### Crystals of space group Cmm2 and their calculated band gap, mean nearest-neighbour distance and effective electron mass

We calculated the band gap, mean nearest-neighbour distance and effective electron mass of 10 crystals of space group Cmm2 using LDA as implemented in VASP, and the results are collected in the following table.

```
crystal      band gap (eV)  mean nearest-neighbour distance (Å)  electron mass (mₑ)
ZnCd3Te2Se2           0.45                                2.558                 0.1
ZnIn2Se2S2            0.95                                2.393                 0.1
V2MoO8                0.45                                1.732                 0.7
Y3Al5N8               1.03                                2.072                 0.4
ZnGa2Se2S2            1.31                                2.323                 0.2
HfGeSn2O8             2.00                                1.957                 0.3
V2WO8                 0.57                                1.747                 0.6
ZnAl2Se2S2            2.03                                2.311                 0.3
Sc2ZnSe2S2            1.64                                2.378                 0.4
Y3In5N8               1.17                                2.312                 0.2
```

The effective electron mass tends to decrease as the mean nearest-neighbour distance increases, so that crystals whose mean nearest-neighbour distance is larger mostly show a smaller effective electron mass. For Sc2ZnSe2S2 and HfGeSn2O8 the tendency does not hold. With 2.378 Å, the mean nearest-neighbour distance of Sc2ZnSe2S2 is larger than the 1.957 Å of HfGeSn2O8, yet its effective electron mass, 0.4 mₑ, is larger than 0.3 mₑ.

Band gaps calculated with LDA are usually smaller than measured ones.